### Table of mean nearest-neighbour distance and density: crystals of space group I4/mmm

For 17 crystals of space group I4/mmm, the mean nearest-neighbour distance and density were calculated with EAM, using LAMMPS. The values are collected below.

| crystal | mean nearest-neighbour distance (Å) | density (g/cm³) |
|---|---|---|
| Ag5Au4 | 2.8271 | 14.5 |
| Pd3Pt5 | 2.7529 | 18.1 |
| CuAu2 | 2.7195 | 16.6 |
| AlCu8 | 2.5508 | 8.3 |
| Al5Ni2 | 2.5600 | 4.5 |
| TiPt8 | 2.7684 | 19.5 |
| FeCo4Pt3 | 2.5745 | 14.8 |
| Fe3Ni2 | 2.5213 | 8.3 |
| Pt | 2.7480 | 20.8 |
| Ni2Pt | 2.4871 | 14.6 |
| CuPt2 | 2.6266 | 18.5 |
| Ti3Co4 | 2.5324 | 6.6 |
| ZrAl3 | 2.9192 | 3.9 |
| Al7Pt | 2.7993 | 5.0 |
| Fe2CoCu | 2.5275 | 8.3 |
| Pt3Mo | 2.7879 | 18.4 |
| Ta4Ag | 2.8465 | 15.2 |

There is no clear connection here between the mean nearest-neighbour distance and the density. The mean nearest-neighbour distance ranges from 2.4871 Å for Ni2Pt up to 2.9192 Å for ZrAl3. With a mean nearest-neighbour distance of 2.7993 Å for Al7Pt and 2.7879 Å for Pt3Mo, the two are close in mean nearest-neighbour distance. Their densities, 5.0 g/cm³ and 18.4 g/cm³, are not.